**Crystals that contain copper and their calculated volume per atom, shear modulus and bulk modulus**

For 9 crystals that contain copper, the volume per atom, shear modulus and bulk modulus were computed at the MEAM level with LAMMPS 22 Jul 2025. The results are collected in the table.

```json
[
  {"crystal": "Cu2Pd5", "structure": "C2/m", "volume per atom (Å³)": 13.651, "shear modulus (GPa)": 44, "bulk modulus (GPa)": 178.5},
  {"crystal": "CoCu3", "structure": "C2/c", "volume per atom (Å³)": 11.755, "shear modulus (GPa)": 55, "bulk modulus (GPa)": 157.9},
  {"crystal": "CoCu3", "structure": "R-3m", "volume per atom (Å³)": 11.682, "shear modulus (GPa)": 58, "bulk modulus (GPa)": 165.5},
  {"crystal": "CoCu3", "structure": "Cmmm", "volume per atom (Å³)": 11.758, "shear modulus (GPa)": 60, "bulk modulus (GPa)": 166.0},
  {"crystal": "NiCu3", "structure": "Cu3Au type", "volume per atom (Å³)": 11.574, "shear modulus (GPa)": 61, "bulk modulus (GPa)": 153.8},
  {"crystal": "CoCu3", "structure": "Cu3Au type", "volume per atom (Å³)": 11.794, "shear modulus (GPa)": 64, "bulk modulus (GPa)": 152.1},
  {"crystal": "CoCu", "structure": "P-6m2", "volume per atom (Å³)": 11.480, "shear modulus (GPa)": 65, "bulk modulus (GPa)": 177.9},
  {"crystal": "CoCu", "structure": "Amm2", "volume per atom (Å³)": 11.541, "shear modulus (GPa)": 66, "bulk modulus (GPa)": 178.1},
  {"crystal": "CoCu", "structure": "P4/mmm", "volume per atom (Å³)": 11.650, "shear modulus (GPa)": 79, "bulk modulus (GPa)": 173.7}
]
```

Of all entries, the volume per atom is largest for Cu2Pd5 (13.651 Å³) and smallest for CoCu (P-6m2) (11.480 Å³). Where the volume per atom is larger, the shear modulus is, as a rule, lower. This tendency is not followed by CoCu3 (Cu3Au type) and CoCu3 (R-3m). Although CoCu3 (Cu3Au type) has the larger volume per atom (11.794 Å³ against 11.682 Å³), its shear modulus is higher (64 GPa against 58 GPa). Although CoCu3 (R-3m) and CoCu (P4/mmm) have almost equal volumes per atom, 11.682 Å³ and 11.650 Å³, their shear moduli are clearly different, at 58 GPa and 79 GPa.